### Table of surface energy and mean nearest-neighbour distance for films that contain phosphorus

Each row is one of 17 films that contain phosphorus. The columns give the surface energy and mean nearest-neighbour distance. These are calculated values, obtained with PET-MAD-S 1.6 in UPET.

| crystal | crystal structure | film | surface energy (J/m²) | mean nearest-neighbour distance (Å) |
|---|---|---|---|---|
| TaFeP(001) | Pnma | 10.3 Å | 3.1 | 2.34 |
| InBAsP(11-20) | P3m1 | 3.7 Å | 0.3 | 2.07 |
| RuWP2(010) | Pmn2_1 | 17.4 Å | 2.4 | 2.42 |
| OsP2(010) | Pnnm | 11.8 Å | 2.2 | 2.26 |
| InP(110) | zinc blende | 4.2 Å | 0.6 | 2.49 |
| TaNbP4(010) | Cm | 8.1 Å | 2.1 | 2.40 |
| Al3GaP4(010) | Cm | 9.6 Å | 0.9 | 2.33 |
| NbP(110) | I4_1md | 10.6 Å | 2.2 | 2.48 |
| AlB2PN2(100) | Imm2 | 5.1 Å | 1.5 | 1.55 |
| Ca4P2O(100) | I4/mmm | 4.5 Å | 0.8 | 2.54 |
| GeP3(10-11) | R-3m | 5.1 Å | 0.4 | 2.26 |
| Ga3AsP2(11-20) | P3m1 | 5.8 Å | 0.8 | 2.35 |
| NbP2(100) | C2/m | 15.4 Å | 2.2 | 2.43 |
| Zr4P4C(100) | I4/mmm | 4.6 Å | 0.8 | 2.39 |
| AlIn4P5(11-20) | R3m | 8.2 Å | 0.7 | 2.47 |
| Al5As4P(100) | Imm2 | 4.0 Å | 0.7 | 2.36 |
| In3As2P(11-20) | P3m1 | 4.3 Å | 0.5 | 2.55 |

In this table, the mean nearest-neighbour distance says little about the surface energy. Among these crystals, the surface energy of TaFeP(001) is highest, at 3.1 J/m². The surface energy of InBAsP(11-20) is lowest, at 0.3 J/m².